### Computed lattice parameter b and volume per atom of crystals of space group Immm that contain nitrogen

The table lists 8 crystals of space group Immm that contain nitrogen together with their lattice parameter b and volume per atom, calculated with SevenNet-l3i5+D3(BJ) in SevenNet 0.13.0.

| crystal | b (Å) | volume per atom (Å³) |
|---|---|---|
| Al2GaN3 | 4.0707 | 8.6 |
| AlGa2N3 | 4.1566 | 9.1 |
| YAl4N5 | 4.4043 | 9.6 |
| Sc2AlN3 | 4.4117 | 10.3 |
| YSc2Al2N5 | 4.5279 | 11.0 |
| AlIn2N3 | 4.5303 | 11.3 |
| YSc4N5 | 4.5786 | 11.9 |
| Y2AlN3 | 4.7843 | 12.6 |

The ranking by lattice parameter b and the ranking by volume per atom coincide for every crystal in the table. The volume per atom ranges from 8.6 Å³ for Al2GaN3 to 12.6 Å³ for Y2AlN3. A mean volume per atom of 11.3 Å³ is found for the 4 crystals that contain yttrium, and one of 9.8 Å³ for the rest.